# Computed volume per atom, elastic constant C12, Young's modulus and formation energy of crystals of space group P-43m that contain nitrogen

All values in the table come from PET-OMat-S calculations in UPET 0.3.1, and they cover the volume per atom, elastic constant C12, Young's modulus and formation energy of 7 crystals of space group P-43m that contain nitrogen.

| crystal | volume per atom (Å³) | C12 (GPa) | Young's modulus (GPa) | formation energy (eV/atom) |
|---|---|---|---|---|
| Mn4SnN4 | 13.204 | 71 | 62.2 | −0.091 |
| Mg4VN4 | 12.421 | 70 | 189.0 | −0.395 |
| Co4OsN4 | 10.221 | 158 | 205.4 | 0.318 |
| Ga3AlN4 | 11.469 | 128 | 273.1 | −0.746 |
| GaAl3N4 | 10.924 | 138 | 295.2 | −1.212 |
| InB3N4 | 8.166 | 176 | 310.0 | −0.218 |
| B4PN3 | 7.379 | 143 | 577.9 | −0.587 |

InB3N4 has the highest elastic constant C12 in the table, at 176 GPa, and Mg4VN4 the lowest, at 70 GPa. On the whole, the elastic constant C12 falls as the volume per atom rises in this table. Compare Mn4SnN4 with Mg4VN4. The volume per atom of Mn4SnN4 is larger (13.204 Å³ against 12.421 Å³), and still its elastic constant C12 of 71 GPa is higher than that of Mg4VN4, which is 70 GPa.